The table below holds the net spin moment per atom and Fermi velocity of 14 crystals that contain platinum, obtained from revPBE calculations performed in FLEUR. The structures used here were obtained from an earlier relaxation with PBEsol. The column of mean atomic mass is derived from the formula alone.

```
crystal                net moment per atom (μB)  mean atomic mass (u)  mean Fermi velocity (×10⁵ m/s)
Cu2PtRh (I-4m2)                            0.14                 106.3                           2.010
NiPt (WC type)                             0.54                 126.9                           2.510
CoPt (WC type)                             1.10                 127.0                           3.802
MnNiPtRu (Pmmm)                            0.70                 102.4                           3.112
CoCuPt (P3m1)                              0.64                 105.9                           3.757
CoNiPt2 (I-4m2)                            0.81                 126.9                           2.995
NiPtRhRu (Pmmm)                            0.00                 114.4                           2.834
FePt (P4/mmm)                              1.62                 125.5                           5.361
CoNiPtRu (Pmmm)                            0.70                 103.4                           2.791
FePt (R-3m)                                1.57                 125.5                           4.581
FePt (CsCl type)                           1.71                 125.5                           3.291
FeNiPt2 (P4/mmm)                           1.18                 126.2                           3.733
TiPtSi (half-Heusler)                      0.03                  90.3                           1.798
NiCuPt (P3m1)                              0.20                 105.8                           3.195
```

Crystals with a higher Fermi velocity tend to have a larger net spin moment per atom as well. NiCuPt departs from this trend: its Fermi velocity of 3.195 ×10⁵ m/s exceeds the 2.791 ×10⁵ m/s of CoNiPtRu, yet its net spin moment per atom of 0.20 μB is smaller than the 0.70 μB of CoNiPtRu. CoPt and FePt (CsCl type) break the trend as well: the Fermi velocity of CoPt is higher (3.802 ×10⁵ m/s against 3.291 ×10⁵ m/s), while its net spin moment per atom is smaller (1.10 μB against 1.71 μB).